Calculations with WC in ABINIT gave the volume per atom and density of 8 crystals that contain germanium, which the table reports. The column of mean atomic mass is derived from the formula alone.

<table>
<tr><th>crystal</th><th>structure</th><th>volume per atom (Å³)</th><th>mean atomic mass (u)</th><th>density (g/cm³)</th></tr>
<tr><td>SiGe</td><td>zinc blende</td><td>21.3</td><td>50.36</td><td>3.9</td></tr>
<tr><td>KGeI3</td><td>cubic perovskite</td><td>40.0</td><td>98.49</td><td>4.1</td></tr>
<tr><td>TiGeO4</td><td>F-43m</td><td>22.6</td><td>30.75</td><td>2.3</td></tr>
<tr><td>GePb</td><td>zinc blende</td><td>31.7</td><td>139.91</td><td>7.3</td></tr>
<tr><td>GeO2</td><td>Fd-3m</td><td>20.9</td><td>34.88</td><td>2.8</td></tr>
<tr><td>Si5Ge</td><td>I-4m2</td><td>20.4</td><td>35.51</td><td>2.9</td></tr>
<tr><td>GeSn</td><td>zinc blende</td><td>28.7</td><td>95.67</td><td>5.5</td></tr>
<tr><td>GeSe</td><td>rock salt</td><td>21.6</td><td>75.80</td><td>5.8</td></tr>
</table>

In the table, the volume per atom of KGeI3 (40.0 Å³) is the largest, and that of Si5Ge (20.4 Å³) the smallest. Across the table, the volume per atom mostly increases with the mean atomic mass. SiGe and TiGeO4 depart from this tendency. The mean atomic mass of SiGe is higher (50.36 u against 30.75 u), but its volume per atom is smaller (21.3 Å³ against 22.6 Å³).